**Crystals that contain nickel: density of states near the Fermi level, volume per atom and Fermi velocity**

In the following table, 12 crystals that contain nickel are compared by their density of states near the Fermi level, volume per atom and Fermi velocity. These values come from calculations with PBEsol in GPAW. The mean atomic mass in the table is not a result of the calculations. It follows directly from the formula of each crystal.

| crystal | DOS within 0.2 eV of the Fermi level (states/eV per atom) | volume per atom (Å³) | mean atomic mass (u) | mean Fermi velocity (×10⁵ m/s) |
|---|---|---|---|---|
| MnCoNi2 (F-43m) | 1.65 | 10.94 | 58 | 1.397 |
| AlNi3 (P-6m2) | 1.27 | 11.25 | 51 | 2.212 |
| ZnNiCu2 (P4/mmm) | 0.28 | 11.46 | 63 | 6.623 |
| AlCoNiIr (Pmmm) | 1.23 | 12.04 | 84 | 2.500 |
| NbGaNi2 (Heusler) | 0.61 | 12.93 | 70 | 3.286 |
| TaNiSi2 (P4/mmm) | 0.62 | 13.20 | 74 | 3.884 |
| Ni2SeS (P-6m2) | 0.62 | 13.78 | 57 | 3.839 |
| NiPtSi (I-4m2) | 0.50 | 13.81 | 94 | 5.712 |
| NiAgIr2 (P4mm) | 1.03 | 13.81 | 138 | 3.079 |
| Ni2RuPb (Heusler) | 1.38 | 13.92 | 106 | 1.608 |
| NiGeAs (half-Heusler) | 0.59 | 15.78 | 69 | 6.125 |
| NiPtTe2 (R3m) | 0.50 | 20.71 | 127 | 6.984 |

The largest volume per atom is found for NiPtTe2 and the smallest for MnCoNi2, with values of 20.71 Å³ and 10.94 Å³. The volume per atom and the mean atomic mass seem to follow each other: in most cases, a crystal with a larger volume per atom also has a higher mean atomic mass. An exception is Ni2SeS: its volume per atom is larger than that of AlCoNiIr (13.78 Å³ against 12.04 Å³), yet its mean atomic mass is lower (57 u against 84 u).